Computed density of states near the Fermi level and maximum shift of a host atom for selected hafnium vacancies

For this exercise, the density of states near the Fermi level and maximum shift of a host atom of 8 hafnium vacancies were calculated with PBE+D3(BJ), using GPAW, and collected in the table below.

\begin{tabular}{lrrrr}
\hline
crystal & crystal structure & defect & DOS within 0.4 eV of the Fermi level (states/eV per atom) & max. shift of a host atom (Å) \\
\hline
HfSeS & P-6m2 & Hf vacancy (next to 6 Se), cell of 23 atoms & 0.3 & 0.54 \\
HfTiSe4 & P-3m1 & Hf vacancy, cell of 23 atoms & 0.5 & 0.05 \\
HfNbS4 & P-3m1 & Hf vacancy, cell of 23 atoms & 0.6 & 0.02 \\
Hf3TeSe5 & P3m1 & Hf vacancy (site 1 of 3), cell of 35 atoms & 0.2 & 0.37 \\
HfTeS & P3m1 & Hf vacancy, cell of 26 atoms & 0.3 & 0.10 \\
HfTe2 & CdI2 type & Hf vacancy, cell of 26 atoms & 0.4 & 0.03 \\
HfTeSe & P3m1 & Hf vacancy, cell of 26 atoms & 0.3 & 0.07 \\
HfSiTe & P4/nmm & Hf vacancy, cell of 23 atoms & 0.4 & 0.11 \\
\hline
\end{tabular}

Reading down the column, we found the largest maximum shift of a host atom for the Hf vacancy in HfSeS (0.54 Å) and the smallest maximum shift of a host atom for the Hf vacancy in HfNbS4 (0.02 Å). As a rule, though not without exceptions, the crystals with the larger maximum shift of a host atom were those with the lower density of states near the Fermi level. This did not hold for the Hf vacancy in HfSiTe and the Hf vacancy in HfTeSe. Although the maximum shift of a host atom was larger for the Hf vacancy in HfSiTe (0.11 Å) than for the Hf vacancy in HfTeSe (0.07 Å), the density of states near the Fermi level of the Hf vacancy in HfSiTe (0.4 states/eV per atom) was higher than that of the Hf vacancy in HfTeSe (0.3 states/eV per atom). For the 4 entries that contain selenium, the mean maximum shift of a host atom came to 0.26 Å, whereas the other entries gave 0.07 Å.